**Calculated Fermi velocity, lattice parameter a and density for crystals of the CsCl type**

For 15 crystals of the CsCl type we calculated the Fermi velocity, lattice parameter a and density with r2SCAN in GPAW, and the table collects the results. Unlike the other columns, the mean atomic mass is fixed by the formula alone.

| crystal | mean Fermi velocity (×10⁵ m/s) | mean atomic mass (u) | a (Å) | density (g/cm³) |
|---|---|---|---|---|
| MgZn | 13.21 | 44.84 | 3.26 | 4.29 |
| ScZn | 4.21 | 55.17 | 3.33 | 4.95 |
| MnCo | 3.62 | 56.94 | 2.85 | 8.20 |
| LiIn | 12.97 | 60.88 | 3.37 | 5.28 |
| MnRh | 4.03 | 78.92 | 3.04 | 9.33 |
| ZnPd | 7.01 | 85.90 | 3.04 | 10.15 |
| GaAg | 12.14 | 88.80 | 3.26 | 8.51 |
| ZnIn | 16.53 | 90.10 | 3.45 | 7.27 |
| GeSb | 14.80 | 97.19 | 3.56 | 7.15 |
| RuMo | 4.88 | 98.51 | 3.11 | 10.91 |
| LiPt | 10.89 | 101.01 | 2.94 | 13.20 |
| HfIn | 4.19 | 146.66 | 3.50 | 11.31 |
| AgRe | 5.08 | 147.04 | 3.15 | 15.69 |
| BiSb | 13.14 | 165.37 | 3.88 | 9.40 |
| LuAu | 7.90 | 185.97 | 3.51 | 14.33 |

Of all the crystals here, AgRe has the highest density, at 15.69 g/cm³, and MgZn has the lowest, at 4.29 g/cm³. If you sort by density, the mean atomic mass tends to climb along with it. It is a tendency, not a strict rule. One pair that breaks the pattern is MnRh and GeSb. The density of MnRh is 9.33 g/cm³ and that of GeSb is 7.15 g/cm³, yet the mean atomic mass of MnRh, 78.92 u, is lower than the 97.19 u of GeSb. Here GeSb has heavier atoms than MnRh and is still less dense. The explanation is the volume: each atom of GeSb takes 22.57 Å³, each atom of MnRh only 14.04 Å³. Density is mean atomic mass divided by volume per atom, so nothing else is needed. There is a further exception when you compare LiPt with BiSb. The density of LiPt is higher (13.20 g/cm³ versus 9.40 g/cm³). Its mean atomic mass is nevertheless lower, 101.01 u against 165.37 u for BiSb. You might expect BiSb to be denser than LiPt, given its heavier atoms. But they take up more room, 29.22 Å³ per atom compared with 12.71 Å³, and since density is mean atomic mass over volume per atom, this decides it. For MnRh and BiSb the density is almost equal, 9.33 g/cm³ versus 9.40 g/cm³. The mean atomic mass is not: 78.92 u versus 165.37 u.